**Calculated elastic constant C12, elastic constant C11 and elastic constant C13 of crystals that contain tellurium**

This section collects elastic constant C12, elastic constant C11 and elastic constant C13 for 10 crystals that contain tellurium. All values are my own PET-OMat-S results from UPET.

| crystal | structure | C12 (GPa) | C11 (GPa) | C13 (GPa) |
|---|---|---|---|---|
| CoNi2TeO6 | R3 | 117 | 275.46 | 96 |
| Hf2AlAsTe2 | P-4m2 | 58 | 157.93 | 32 |
| GaAuTe2 | P-3m1 | 44 | 54.48 | 38 |
| Sc2GeTe | I-42d | 42 | 44.86 | 41 |
| HgSnTeS | P4/mmm | 37 | 54.47 | 26 |
| CdSnTeSe | R3m | 30 | 55.02 | 18 |
| CaMn3Te4 | P-3m1 | 28 | 69.19 | 23 |
| MgCd2Te2Se | P3m1 | 27 | 58.96 | 23 |
| Cd7Te5Se2 | R3m | 27 | 58.63 | 24 |
| Na6GeTe | P-6m2 | 19 | 27.64 | 5 |

The elastic constant C13 ranges from 5 GPa for Na6GeTe to 96 GPa for CoNi2TeO6. Crystals with a higher elastic constant C12 mostly have a higher elastic constant C13 as well. The tendency does not hold for CdSnTeSe and Cd7Te5Se2. Although CdSnTeSe has the higher elastic constant C12, 30 GPa compared with 27 GPa, its elastic constant C13 of 18 GPa is lower than the 24 GPa of Cd7Te5Se2. Whether all of these crystals can be made is not something these calculations show. Some of them exist only on paper.